The table below lists the ionisation energy, minimum direct gap and electron affinity of 12 films with (11-20) faces that contain sulfur, all calculated with PBE in Quantum ESPRESSO 7.5.

| crystal | crystal structure | film | ionisation energy (eV) | minimum direct gap (eV) | electron affinity (eV) |
|---|---|---|---|---|---|
| MgHg4S5(11-20) | R3m | 8.4 Å | 5.76 | 1.01 | 4.745 |
| Al4TeC2S(11-20) | – | 7 Å, S at the surface | 5.11 | 1.11 | 4.027 |
| Zn2Hg2SeS3(11-20) | P3m1 | 10.2 Å | 5.70 | 1.15 | 4.546 |
| Cd2HgSeS2(11-20) | P3m1 | 8.6 Å | 5.77 | 1.18 | 4.590 |
| Sn5Se3S2(11-20) | R-3m | 4.2 Å | 4.85 | 1.32 | 3.536 |
| ZnHgS2(11-20) | R3m | 8.1 Å | 5.92 | 1.35 | 4.576 |
| Al2CS(11-20) | P3m1 | 6.9 Å | 4.89 | 1.64 | 3.381 |
| Hf2SN2(11-20) | P6_3/mmc | 7.2 Å | 6.23 | 1.86 | 4.375 |
| Sr2SO(11-20) | R-3m | 4.0 Å | 4.28 | 2.35 | 1.943 |
| Zn3TeSeS(11-20) | P3m1 | 4.1 Å | 5.77 | 2.52 | 3.253 |
| ZnS(11-20) | P6_3mc | 7.7 Å | 6.20 | 2.57 | 3.631 |
| Be3Se2S(11-20) | – | 11 Å, S at the surface | 6.03 | 3.12 | 2.908 |

Crystals with a larger electron affinity mostly have a smaller minimum direct gap. Check ZnHgS2(11-20) and Al4TeC2S(11-20) for yourself. ZnHgS2(11-20) has the larger electron affinity (4.576 eV, against 4.027 eV for Al4TeC2S(11-20)), yet its minimum direct gap (1.35 eV) is larger than that of Al4TeC2S(11-20) (1.11 eV). The largest minimum direct gap in the table is that of Be3Se2S(11-20), at 3.12 eV. At the other end stands MgHg4S5(11-20), with 1.01 eV.